For 8 crystals of space group C2/m that contain oxygen I ran LDA calculations in CP2K. The table shows the resulting band gaps. For the structures I used rev-vdW-DF2 relaxations done in advance, with a different method from the one used here. I didn't compute the mean atomic mass. It is simply worked out from the formula.

```
crystal	mean atomic mass (u)	band gap (eV)
MgGeO2	32.2	2.116
V2PbO6	45.0	2.019
MnH2O2	17.8	0.827
ZnGeO2	42.5	0.770
NiH2O2	18.5	0.703
V2NiO6	28.5	0.565
CdSn3O4	66.6	0.505
MnGeO2	39.9	0.000
```

The band gap tells you little about the mean atomic mass in this table. I don't see a consistent pattern. MgGeO2 has the largest band gap in the table at 2.116 eV, and MnGeO2 has the smallest band gap at 0.000 eV.